**Table of maximum zone-centre phonon frequency without LO shift, minimum optical phonon frequency, density and volume per atom for crystals that contain strontium**

For 10 crystals that contain strontium, we calculated the maximum zone-centre phonon frequency without LO shift, minimum optical phonon frequency, density and volume per atom with PBE, running SIESTA 5.4.2. Here is what came out.

| crystal | structure | max. phonon at Γ, no LO shift (cm⁻¹) | min. optical phonon at Γ (cm⁻¹) | density (g/cm³) | volume per atom (Å³) |
|---|---|---|---|---|---|
| SrMgS2 | R-3m | 286.19 | 140.4 | 3.211 | 22.76 |
| SrCaO2 | R-3m | 443.89 | 138.2 | 4.199 | 15.79 |
| SrSi2 | I4_1/amd | 417.72 | 118.2 | 3.430 | 23.20 |
| SrRuO3 | cubic perovskite | 576.88 | 116.7 | 6.300 | 12.48 |
| SrGaSnH | P3m1 | 1135.15 | 97.8 | 5.040 | 22.82 |
| SrLi2Ga2 | I4/mmm | 337.08 | 67.7 | 3.571 | 22.41 |
| SrAuBi | P6_3/mmc | 125.31 | −36.5 | 8.813 | 31.00 |
| Sr2ZrHfO6 | I4/m | 794.19 | −72.8 | 6.363 | 14.12 |
| Sr2HfTaO6 | P4/mmm | 770.73 | −118.4 | 7.595 | 13.79 |
| SrZnO2 | P4/mmm | 470.18 | −253.3 | 5.342 | 14.38 |

On the whole, the density goes down as the minimum optical phonon frequency goes up, although some crystals may not fit the trend. A case that breaks the pattern is SrAuBi next to SrZnO2. Its minimum optical phonon frequency is higher, −36.5 cm⁻¹ compared with −253.3 cm⁻¹, and still its density is higher, 8.813 g/cm³ compared with 5.342 g/cm³.

SrLi2Ga2 and SrRuO3 break the tendency too, since SrRuO3 reaches the higher minimum optical phonon frequency (116.7 cm⁻¹ against 67.7 cm⁻¹) but ends up with the higher density (6.300 g/cm³ against 3.571 g/cm³). The minimum optical phonon frequency barely separates SrSi2 from SrRuO3, at 118.2 cm⁻¹ and 116.7 cm⁻¹, while the density does, at 3.430 g/cm³ and 6.300 g/cm³. A quick reading guide for the phonon table: negative values mark imaginary frequencies. Where one appears, the structure is not stable in this form.